Computed Debye temperature and band gap of crystals that contain oxygen

Below are 9 crystals that contain oxygen. Their Debye temperature and band gap come from PBE calculations carried out in GPAW.

| crystal | structure | elastic Debye temperature (K) | band gap (eV) |
|---|---|---|---|
| YScP2O8 | I-4m2 | 605.75 | 4.2 |
| Y2AsPO8 | I-4m2 | 503.18 | 4.1 |
| Ca2WSeO8 | I-4 | 371.03 | 3.9 |
| ZrHfPb2O6 | R3m | 346.31 | 3.1 |
| Ba2O3 | I4_1md | 250.92 | 3.1 |
| Hf2GeSnO8 | Immm | 516.48 | 1.9 |
| Sr2TiPbO6 | P4mm | 372.08 | 1.6 |
| TiGe2SnO6 | R3m | 385.98 | 1.4 |
| Zn4SO3 | P-43m | 379.51 | 0.4 |

The band gap and the Debye temperature vary here without a clear connection. Of all entries, YScP2O8 has the highest Debye temperature (605.75 K) and Ba2O3 has the lowest (250.92 K).